Here, 9 films with (100) faces are listed with their mean nearest-neighbour distance, minimum direct gap and surface energy. Each value was computed with r2SCAN in VASP.

```
crystal        crystal structure   film  mean nearest-neighbour distance (Å)  minimum direct gap (eV)  surface energy (J/m²)
Al2O3(100)                  C2/m  5.8 Å                                 1.78                      5.2                  0.755
AlIn2Sb3(100)              I-4m2  4.6 Å                                 2.72                      1.3                  0.422
HfNbNO3(100)                P2_1  9.9 Å                                 1.97                      3.0                  1.482
Pb2SeS(100)               P4/nmm  8.6 Å                                 2.80                      1.5                  0.267
InAlN2(100)               Pna2_1  8.6 Å                                 1.89                      1.5                  1.832
GaIn2Sb3(100)               Imm2  4.5 Å                                 2.68                      1.6                  0.390
KCdSb(100)                P4/nmm  9.6 Å                                 3.09                      0.8                  0.362
AlInAs2(100)              Pmn2_1  4.2 Å                                 2.45                      2.0                  0.565
NaAlGe(100)               P4/nmm  8.3 Å                                 2.72                      0.3                  0.651
```

InAlN2(100) has a surface energy of 1.832 J/m². This is the highest surface energy in the table. Pb2SeS(100) has the lowest surface energy, at 0.267 J/m². The columns for surface energy and mean nearest-neighbour distance show a trend. The mean nearest-neighbour distance mostly decreases as the surface energy increases. Comparing NaAlGe(100) and GaIn2Sb3(100) shows an exception. The surface energy is higher for NaAlGe(100) (0.651 J/m²) than for GaIn2Sb3(100) (0.390 J/m²). The mean nearest-neighbour distance, however, is larger for NaAlGe(100) (2.72 Å) than for GaIn2Sb3(100) (2.68 Å).